# Electron affinity, minimum direct gap and ionisation energy of sheets that contain sulfur: Calculated Values

The table lists the electron affinity, minimum direct gap and ionisation energy of 12 sheets that contain sulfur, calculated with PBE0@PBE in GPAW. The geometries used here were relaxed with r2SCAN+D3(BJ) in an earlier step.

```
crystal             form  electron affinity (eV)  minimum direct gap (eV)  ionisation energy (eV)
ZrSn3S8     single layer                     5.1                     2.97                   7.617
GeSn3S8     single layer                     4.8                     2.79                   7.575
Zr2PtSnS8       2 layers                     4.8                     2.60                   7.388
Sn2Se3S         2 layers                     4.7                     2.25                   6.873
Zr2Se3S         2 layers                     4.5                     2.13                   6.538
Zr2Hf3SeS9  single layer                     4.4                     2.78                   7.108
HfSeS           2 layers                     4.4                     2.52                   6.647
Hf2Se3S     single layer                     4.3                     2.24                   6.487
Bi2Sb2Te5S      2 layers                     4.1                     1.34                   5.420
HfS3            2 layers                     4.1                     2.73                   6.818
Sb4Se3S3        2 layers                     3.8                     2.38                   5.931
GaS             4 layers                     3.4                     3.60                   6.547
```

Where the ionisation energy is higher, the minimum direct gap is usually larger too. The tendency fails for Zr2PtSnS8 and GaS. Although Zr2PtSnS8 has the higher ionisation energy, 7.388 eV against 6.547 eV, its minimum direct gap of 2.60 eV is smaller than the 3.60 eV of GaS. Zr2Se3S and GaS match closely in ionisation energy (6.538 eV, 6.547 eV) yet not in minimum direct gap (2.13 eV, 3.60 eV).